Computed density of states near the Fermi level, density and mean nearest-neighbour distance of crystals that contain silicon

The table lists density of states near the Fermi level, density and mean nearest-neighbour distance for 9 crystals that contain silicon. We compute every value with PBEsol, running Quantum ESPRESSO.

\begin{tabular}{lrrrr}
\hline
crystal & structure & DOS within 0.2 eV of the Fermi level (states/eV per atom) & density (g/cm³) & mean nearest-neighbour distance (Å) \\
\hline
Si7C & Cm & 0.07 & 2.52 & 2.13 \\
Si3GeC4 & R3m & 0.10 & 3.91 & 1.83 \\
La2AlSi & Amm2 & 0.75 & 5.27 & 2.86 \\
TaSi4C5 & R3m & 0.24 & 5.31 & 1.91 \\
LaRuSi & P4/nmm & 0.72 & 7.14 & 2.63 \\
Ni2Si & P6\_3/mmc & 0.56 & 7.58 & 2.31 \\
CrWSi4 & Cmmm & 0.11 & 7.65 & 2.53 \\
HfSiCN & P4/mmm & 0.27 & 8.78 & 2.16 \\
Ir2Si2Ge & I4/mmm & 0.37 & 10.79 & 2.50 \\
\hline
\end{tabular}

Of all these crystals, Si7C shows the lowest density of states near the Fermi level at 0.07 states/eV per atom, while La2AlSi reaches 0.75 states/eV per atom, the highest density of states near the Fermi level here. If we compare any two crystals, the one with the larger mean nearest-neighbour distance most often has the higher density of states near the Fermi level as well. Take CrWSi4 and Ni2Si. The mean nearest-neighbour distance of CrWSi4 is larger, 2.53 Å against 2.31 Å, but its density of states near the Fermi level, 0.11 states/eV per atom, is lower than that of Ni2Si, 0.56 states/eV per atom. Among these crystals, 4 contain carbon. Their density of states near the Fermi level averages 0.17 states/eV per atom, compared with 0.50 states/eV per atom for the others.